**Table of defect formation energy and maximum atomic spin moment for gallium vacancies**

The following data cover 7 gallium vacancies. Their defect formation energy and maximum atomic spin moment were calculated with PBE, using Quantum ESPRESSO 7.5.

```
crystal     crystal structure                                      defect  defect formation energy (eV)  max. spin moment of an atom (μB)
AlGa5N6                    Cm  Ga vacancy (site 4 of 5), cell of 35 atoms                         6.926                              0.45
AlGa4InN6                P3m1  Ga vacancy (site 1 of 4), cell of 35 atoms                         6.872                              0.52
GaIn2N3                  P3m1  Ga vacancy (site 1 of 2), cell of 35 atoms                         6.024                              0.52
MgZnGa4O8               F-43m                Ga vacancy, cell of 27 atoms                         8.733                              0.42
AlGaO3                     Cm  Ga vacancy (6-fold site), cell of 29 atoms                         9.122                              0.42
Al2Ga3InN6               P3m1  Ga vacancy (site 2 of 3), cell of 35 atoms                         6.875                              0.54
AlGaInN3                 Pmm2                Ga vacancy, cell of 23 atoms                         6.911                              0.56
```

The values of defect formation energy span the interval between the Ga vacancy in GaIn2N3, with 6.024 eV, and the Ga vacancy in AlGaO3, with 9.122 eV. On the whole, a higher defect formation energy goes with a smaller maximum atomic spin moment. The Ga vacancy in AlGaInN3 is an exception: its defect formation energy is higher than that of the Ga vacancy in GaIn2N3 (6.911 eV against 6.024 eV), yet its maximum atomic spin moment is larger (0.56 μB against 0.52 μB). Compare the Ga vacancy in AlGa5N6 and the Ga vacancy in AlGaInN3: the defect formation energy differs little (6.926 eV against 6.911 eV), while the maximum atomic spin moment differs markedly (0.45 μB against 0.56 μB). For the 4 crystals that contain indium, the defect formation energy averages 6.670 eV. The remaining entries average 8.260 eV.

The defects considered carry no charge, and their energies assume that atoms are exchanged with the pure elements.